Table of ionisation energy, electron affinity and minimum direct gap for films with (010) faces

This table contains 12 films with (010) faces together with their ionisation energy, electron affinity and minimum direct gap. None of the values were taken from elsewhere, since I calculated all of them with PBE in GPAW. The crystal structures used here had already been relaxed with PBEsol.

| crystal | crystal structure | film | ionisation energy (eV) | electron affinity (eV) | minimum direct gap (eV) |
|---|---|---|---|---|---|
| ZnCd2SeS2(010) | Imm2 | 12.2 Å | 5.748 | 4.213 | 1.5 |
| Si2GeN4(010) | P2_1/m | 4.5 Å | 5.896 | 5.167 | 0.8 |
| SrF2(010) | Pnma | 3.8 Å | 8.386 | 1.531 | 6.9 |
| In3SbAsP(010) | Imm2 | 10.9 Å | 4.640 | 4.100 | 0.5 |
| ZrTiO4(010) | Pc | 14.9 Å | 7.195 | 4.274 | 2.9 |
| GaInAsP(010) | Cm | 4.1 Å | 5.178 | 3.448 | 2.0 |
| Al3Ga2As2P3(010) | Cm | 7.8 Å | 5.443 | 4.241 | 1.5 |
| Mg2Zn2Te3S(010) | Cm | 8.5 Å | 5.641 | 3.339 | 2.3 |
| MgCdSe2(010) | Pmn2_1 | 8.5 Å | 6.121 | 3.962 | 2.2 |
| AlGaIn2P4(010) | Cm | 6.0 Å | 5.473 | 4.327 | 1.1 |
| OsSbSe(010) | P2_1/c | 12.6 Å | 4.716 | 4.502 | 0.4 |
| LiC(010) | Immm | 9.6 Å | 6.016 | 2.906 | 3.1 |

When I compared the minimum direct gap with the ionisation energy, a larger minimum direct gap was most of the time linked to a higher ionisation energy. I noticed at least one case that does not fit. With 2.0 eV, the minimum direct gap of GaInAsP(010) is larger than the 0.8 eV of Si2GeN4(010), but the ionisation energy of GaInAsP(010) is lower, at 5.178 eV against 5.896 eV. At the top of the range for minimum direct gap is SrF2(010) with 6.9 eV, and at the bottom is OsSbSe(010) with 0.4 eV.